For 7 films with (11-20) faces that contain nitrogen we computed the work function and surface energy with PBEsol in the unnamed plane-wave code, and the results are collected in the table.

```
crystal           crystal structure   film  work function (eV)  surface energy (J/m²)
Zr3NbC2N2(11-20)               R-3m  4.8 Å               3.353                    3.3
Ce2AsN(11-20)                  R-3m  5.6 Å               3.028                    1.3
Na2MnN2(11-20)                P-3m1  8.9 Å               2.045                   −0.3
Ta2W2CN3(11-20)                P3m1  4.4 Å               4.316                    3.3
ZrHfTiN3(11-20)                P3m1  7.8 Å               3.139                    2.9
Zr2Hf2CN3(11-20)                R3m  8.1 Å               3.095                    3.1
Re3N(11-20)                   P-6m2  8.4 Å               4.839                    4.1
```

The work function spans the range from 2.045 eV for Na2MnN2(11-20) to 4.839 eV for Re3N(11-20). There is a tendency in the table: a larger work function mostly comes with a higher surface energy. An example that breaks the trend is ZrHfTiN3(11-20), which has a larger work function than Zr2Hf2CN3(11-20) (3.139 eV and 3.095 eV) but a surface energy that is lower (2.9 J/m² and 3.1 J/m²).